Here we look at 17 crystals that contain boron. Their mean nearest-neighbour distance and formation energy, given in the table, come from calculations with SevenNet-l3i5 carried out in SevenNet.

```
crystal     structure  mean nearest-neighbour distance (Å)  formation energy (eV/atom)
InBN2            P3m1                                1.712                      0.1303
MnCrB8           P2/m                                1.788                     −0.2908
KBe2BBr2O3        R32                                1.849                     −2.2721
NaLiB2C2        P-6m2                                1.906                     −0.2381
Cd3BN3         P4/mmm                                1.917                      0.1673
RbHg2BO3F2        R32                                1.922                     −1.5528
MnCoNi2B4          Pm                                1.950                     −0.3300
URuB4            Cmmm                                1.983                     −0.5386
FeCoB2           Amm2                                1.986                     −0.4027
AlFe2B2          Cmmm                                2.012                     −0.4422
B4BiP3           Amm2                                2.028                      0.0142
TiV3Mn4B4        Amm2                                2.153                     −0.5274
InBSbP           Pmm2                                2.196                      0.0405
AlB2Sb2As        P3m1                                2.253                      0.1310
Ru2BSb           P2_1                                2.281                      0.0229
Mo5SiB2        I4/mcm                                2.294                     −0.4444
Ti6Si2B         P-62m                                2.508                     −0.6900
```

The mean nearest-neighbour distance ranges from 1.712 Å for InBN2 up to 2.508 Å for Ti6Si2B. Sorting the crystals by formation energy leaves the mean nearest-neighbour distance scattered, so within this table the two are not clearly related. Compare InBN2 and AlB2Sb2As. Their formation energy is almost equal (0.1303 eV/atom and 0.1310 eV/atom), while the mean nearest-neighbour distance is 1.712 Å for the first and 2.253 Å for the second.